For 15 crystals that contain arsenic, the minimum direct gaps given below were calculated with HSE03, using the unnamed plane-wave code. The crystal structures were relaxed beforehand with PBEsol, a different method from the one used for these values. The mean atomic mass given in the table derives from the formula alone.

```
crystal,minimum direct gap (eV),mean atomic mass (u)
Al2AsP (R3m),2.777,40.0
Mg6As3P (R-3m),1.298,40.2
Al5As3P2 (R3m),2.819,42.2
AlGa2AsP2 (Imm2),2.323,50.5
Si3As4 (P31c),0.597,54.8
Al6Sb3As2P (P3m1),0.992,59.0
Ga2AsP (R3m),1.728,61.3
Ga5As3P2 (R3m),1.620,63.5
AlGa2As3 (P3m1),1.532,65.2
AlGa4As5 (R3m),1.405,68.0
AlIn5AsP5 (P3m1),1.153,69.2
AlGa5SbAs5 (P3m1),0.311,72.7
InSbAsN (R3m),0.851,81.4
AlGaIn4As6 (P3m1),0.411,83.8
In2AsP (R3m),0.665,83.9
```

The minimum direct gap ranges from 0.311 eV for AlGa5SbAs5 to 2.819 eV for Al5As3P2. Where the mean atomic mass is higher, the minimum direct gap is mostly smaller. Although AlGa4As5 has a higher mean atomic mass than Si3As4 (68.0 u and 54.8 u), its minimum direct gap of 1.405 eV is larger than the 0.597 eV of Si3As4.